**Calculated change in volume per atom and distance to the site's neighbours for zirconium-doped crystals that contain oxygen**

Below you'll find 12 zirconium-doped crystals that contain oxygen with their change in volume per atom and distance to the site's neighbours. These are calculated values. The method was PET-OMat-S+D3(BJ), run in UPET.

| crystal | crystal structure | defect | change in volume (%) | mean distance to neighbours (Å) |
|---|---|---|---|---|
| La2O3 | P-3m1 | Zr-doped, cell of 30 atoms | -2.66 | 2.2556 |
| ScIn3O6 | R3 | Zr-doped, cell of 40 atoms | 0.47 | 2.1286 |
| GaInO3 | R32 | Zr-doped, cell of 40 atoms | 0.08 | 2.1286 |
| ScAl3O6 | R3 | Zr-doped, cell of 40 atoms | 0.34 | 2.1155 |
| LuScTa2O8 | P2 | Zr-doped, cell of 24 atoms | 1.29 | 2.1136 |
| LuYO3 | P3m1 | Zr-doped, +1% biaxial strain in the (0001) plane, cell of 30 atoms | -0.30 | 2.1029 |
| K2TaNbO6 | Pm | Zr-doped, cell of 40 atoms | 1.73 | 2.0957 |
| HfTiO4 | P-42_1m | Zr-doped, cell of 24 atoms | 2.61 | 2.0894 |
| Hf3TiO8 | I-42m | Zr-doped, cell of 24 atoms | 0.35 | 2.0574 |
| Sr3Ti2O7 | I4/mmm | Zr-doped, cell of 48 atoms | 1.94 | 2.0565 |
| SrTiO3 | cubic perovskite | Zr-doped, cell of 35 atoms | 2.65 | 2.0562 |
| Ta2O5 | Pbam | Zr-doped, cell of 28 atoms | 1.90 | 2.0324 |

For distance to the site's neighbours, Zr-doped La2O3 is at the top with 2.2556 Å. Zr-doped Ta2O5 is at the bottom with 2.0324 Å. Crystals with a larger change in volume per atom mostly have a smaller distance to the site's neighbours. It is a tendency, not a strict rule. Zr-doped ScIn3O6 is one case that doesn't fit. Its change in volume per atom of 0.47 % is larger than the -0.30 % of Zr-doped LuYO3. Its distance to the site's neighbours of 2.1286 Å is larger than the 2.1029 Å of Zr-doped LuYO3. For the 4 crystals that contain titanium, I get a mean distance to the site's neighbours of 2.0649 Å. The remaining ones give 2.1216 Å.